For 17 point defects in crystals that contain oxygen, the maximum atomic spin moment and gap between filled and empty levels shown below come from calculations with PBE, run in GPAW. The structures themselves come from an earlier relaxation with PBEsol.

```
crystal    crystal structure                                            defect  max. spin moment of an atom (μB)  gap between filled and empty levels (eV)
Si2CO6                    C2                                            25% Sb                              0.20                                     0.427
TiSiO4                    P2                        Sb-doped, cell of 36 atoms                              0.19                                     0.441
SiCO4                 C222_1                         B-doped, cell of 24 atoms                              0.10                                     0.000
Al3GaO6                   R3                        Pb-doped, cell of 40 atoms                              0.24                                     0.044
Si3Bi4O12              I-43d               Si-on-Bi antisite, cell of 38 atoms                              0.33                                     1.668
HfO2                  P2_1/c                                           6.25% N                              0.25                                     0.600
LuH3O3                  P6_3                        Zr-doped, cell of 28 atoms                              0.04                                     0.000
NaLiY2O4                P2_1  Na-on-Y antisite (site 2 of 2), cell of 32 atoms                              0.12                                     0.000
SiO2                    Ima2                                           12.5% N                              0.28                                     0.742
Ta2O5                   Pmmn                                             10% N                              0.32                                     0.000
InFe3O6                   R3                        Mg-doped, cell of 40 atoms                              3.65                                     0.000
AlGaO3                  P2_1                                           16.7% N                              0.29                                     0.732
BaSrTi2O6               Amm2                                           16.7% N                              0.25                                     0.000
GeSnO4                  Cmmm                      Sn vacancy, cell of 23 atoms                              0.47                                     0.000
Li3PO4                 P-43n                        Pb-doped, cell of 32 atoms                              0.26                                     1.013
La3YO6                    Cm                                           8.33% N                              0.24                                     0.260
Zr3HfO8                 Amm2                                           12.5% N                              0.26                                     0.576
```

Looking at maximum atomic spin moment alone, Mg-doped InFe3O6 leads with 3.65 μB, and Zr-doped LuH3O3 trails with 0.04 μB. Whatever connection there may be between maximum atomic spin moment and gap between filled and empty levels, it does not show up in these numbers.